Crystals that contain hafnium and their density and effective electron mass

The density and effective electron mass given below for 9 crystals that contain hafnium were obtained from GFN1-xTB calculations performed with tblite 0.8.0.

```
crystal	structure	density (g/cm³)	electron mass (mₑ)
HfSi2N4	R3m	6.818	2.8
HfSi3C4	P3m1	5.149	3.7
HfSi7C8	P3m1	4.111	5.0
HfSi4GeC6	P3m1	4.927	3.8
HfSi4PbN8	R3m	6.871	0.5
HfSi4PbN8	Pm	5.626	1.7
HfSi4C5	R3m	4.746	4.0
HfSi4PbN8	P1	5.989	1.2
HfSi5N8	I-4	4.633	4.4
```

Crystals with a larger effective electron mass generally have a lower density, although the trend is not without exceptions. HfSi2N4 and HfSi4PbN8 (Pm) provide a counterexample. The effective electron mass of HfSi2N4 is larger (2.8 mₑ against 1.7 mₑ), but the density of HfSi2N4 is higher (6.818 g/cm³ against 5.626 g/cm³). Of the crystals listed, 4 contain carbon. Their density averages 4.733 g/cm³, whereas the remaining crystals average 5.987 g/cm³.